Each row is one of 13 crystals of space group I4/mmm, with its calculated elastic constant C12 and elastic constant C33. The method was PBEsol, and the program was Quantum ESPRESSO.

```
crystal  C12 (GPa)  C33 (GPa)
Ba2Hg        12.83         24
K3BrCl2      17.00         41
K2CdH4       17.67         42
Na2MgF4      20.52        112
BaFe2P2      68.37        119
Al3Cu        76.18        186
YC2          89.02        507
YAu2        100.36        225
VAl3        100.62        277
NbAl3       101.03        285
TaAl3       102.80        292
InO         104.46        171
YCo2B2      110.03        203
```

Sort the rows by elastic constant C12, and the elastic constant C33 mostly rises along with it. One exception is InO. Its elastic constant C12 is higher than that of YC2, 104.46 GPa against 89.02 GPa. Yet its elastic constant C33 is lower, 171 GPa against 507 GPa. Going down a group gives VAl3 277 GPa, NbAl3 285 GPa, TaAl3 292 GPa. The elastic constant C33 goes up every time. Split the table. The 3 crystals that contain yttrium average 312 GPa in elastic constant C33, the remaining ones 155 GPa. At the top for elastic constant C33 stands YC2, with 507 GPa. At the bottom stands Ba2Hg, with 24 GPa.